**How crystals of space group Amm2 compare in formation energy and mean nearest-neighbour distance**

None of the numbers below were measured. The formation energy and mean nearest-neighbour distance of these 9 crystals of space group Amm2 were calculated with SevenNet-0 in SevenNet. One property here is not a result of the calculations at all: the mean atomic mass follows from the formula alone.

| crystal | formation energy (eV/atom) | mean nearest-neighbour distance (Å) | mean atomic mass (u) |
|---|---|---|---|
| Mg3CdH6F2 | -0.8025 | 1.93 | 19 |
| Ga3InN4 | -0.3143 | 1.99 | 48 |
| KScRu2O6 | -1.5680 | 2.05 | 38 |
| ScTaPb2O6 | -2.3914 | 2.06 | 74 |
| NbPb2BiO6 | -1.6588 | 2.07 | 81 |
| Ba2TiPbO6 | -2.4290 | 2.15 | 63 |
| Ga3InP4 | -0.3505 | 2.41 | 56 |
| Fe5Co2NiPd2 | -0.0194 | 2.45 | 67 |
| YFeNi2Pt2 | -0.4928 | 2.55 | 109 |

No crystal in the table exceeds the mean nearest-neighbour distance of YFeNi2Pt2, at 2.55 Å, and none falls below that of Mg3CdH6F2, at 1.93 Å. Here mean atomic mass and mean nearest-neighbour distance go hand in hand. Where the mean atomic mass is higher, the mean nearest-neighbour distance is usually larger too. ScTaPb2O6 and Ga3InP4 go against this trend. ScTaPb2O6 has the higher mean atomic mass (74 u against 56 u), yet its mean nearest-neighbour distance is smaller, at 2.06 Å against 2.41 Å. Not all of these crystals are necessarily real. Calculations of this kind do not show which ones can be made, and a few exist only on paper.